Below you will find 8 films with (10-10) faces, each with its ionisation energy, electron affinity and band gap. These numbers were calculated, not measured: the method is r2SCAN, and the program is the unnamed code. A different method, PBE, was used earlier to relax the crystal structures.

| crystal | crystal structure | film | ionisation energy (eV) | electron affinity (eV) | band gap (eV) |
|---|---|---|---|---|---|
| CaLiAs(10-10) | P-62m | 18.6 Å | 3.06 | 1.83 | 1.2 |
| Mg2Zn3SnSe3S3(10-10) | P31m | 18.1 Å | 4.98 | 3.33 | 1.6 |
| ZnS(10-10) | P6_3mc | 6.7 Å | 6.19 | 3.59 | 2.6 |
| CdPbTe2(10-10) | R-3m | 7.8 Å | 5.14 | 4.08 | 1.1 |
| MgZn3CdGeO6(10-10) | – | 10 Å, Ge at the surface | 5.90 | 4.27 | 1.6 |
| Cd6TeSe2S3(10-10) | P31m | 13.0 Å | 5.96 | 4.29 | 1.7 |
| MgZn3Cd2O6(10-10) | – | 10 Å, Cd at the surface | 5.96 | 4.47 | 1.5 |
| CoF3(10-10) | R-3c | 7.4 Å | 8.67 | 7.69 | 1.0 |

The electron affinity runs from 1.83 eV for CaLiAs(10-10) up to 7.69 eV for CoF3(10-10). There is a tendency here: a higher ionisation energy usually goes along with a larger electron affinity. Here is one case that does not fit: the ionisation energy is 6.19 eV for ZnS(10-10) and 5.90 eV for MgZn3CdGeO6(10-10), while the electron affinity is 3.59 eV for ZnS(10-10) and 4.27 eV for MgZn3CdGeO6(10-10), so ZnS(10-10) has the smaller electron affinity of the two.